The table collects the calculated lattice parameter a, formation energy and maximum zone-centre phonon frequency without LO shift of 9 crystals of space group P-4m2 that contain antimony, obtained with PBE as implemented in CP2K.

<table>
<tr><th>crystal</th><th>a (Å)</th><th>formation energy (eV/atom)</th><th>max. phonon at Γ, no LO shift (cm⁻¹)</th></tr>
<tr><td>Al3GaSb2P2</td><td>4.1577</td><td>−0.35</td><td>393.4</td></tr>
<tr><td>Al2SbAs</td><td>4.2388</td><td>−0.31</td><td>350.3</td></tr>
<tr><td>Al2Ga2Sb3P</td><td>4.2826</td><td>−0.19</td><td>340.2</td></tr>
<tr><td>Al2Ga2Sb3As</td><td>4.3299</td><td>−0.20</td><td>334.6</td></tr>
<tr><td>GaAlSb2</td><td>4.4134</td><td>−0.16</td><td>312.2</td></tr>
<tr><td>AlTlSb2</td><td>4.5931</td><td>0.00</td><td>288.5</td></tr>
<tr><td>AlBiSb2</td><td>4.5922</td><td>0.10</td><td>276.6</td></tr>
<tr><td>In2SbP</td><td>4.4628</td><td>−0.14</td><td>261.9</td></tr>
<tr><td>GaInSb2</td><td>4.5585</td><td>−0.12</td><td>168.6</td></tr>
</table>

Values of the maximum zone-centre phonon frequency without LO shift range from 168.6 cm⁻¹ for GaInSb2 to 393.4 cm⁻¹ for Al3GaSb2P2. In most cases, the maximum zone-centre phonon frequency without LO shift is lower where the lattice parameter a is larger. An exception to this tendency is provided by AlTlSb2 and In2SbP: AlTlSb2 has the larger lattice parameter a of the two (4.5931 Å against 4.4628 Å), yet its maximum zone-centre phonon frequency without LO shift (288.5 cm⁻¹) is higher than that of In2SbP (261.9 cm⁻¹).